The table lists 6 crystals of space group I-4m2 that contain hydrogen with their band gap and lattice parameter a, calculated with r2SCAN in GPAW. The mean atomic mass is not a calculated result. It follows from the formula.

```
crystal	mean atomic mass (u)	band gap (eV)	a (Å)
NaAgPdH4	34.5	0.4	5.099
NaAgPtH4	47.1	0.4	5.077
Y2H2C	38.4	0.6	4.145
Lu2H2C	72.8	0.7	4.062
NaLiPtH4	32.7	2.6	5.021
KNaPdH4	24.6	2.7	5.560
```

Lattice parameter a: maximum for KNaPdH4 (5.560 Å), minimum for Lu2H2C (4.062 Å). Crystals with a higher mean atomic mass mostly have a smaller lattice parameter a. Against the tendency, the lattice parameter a of NaAgPdH4 is larger than that of NaLiPtH4 (5.099 Å against 5.021 Å), although NaAgPdH4 has the higher mean atomic mass (34.5 u against 32.7 u).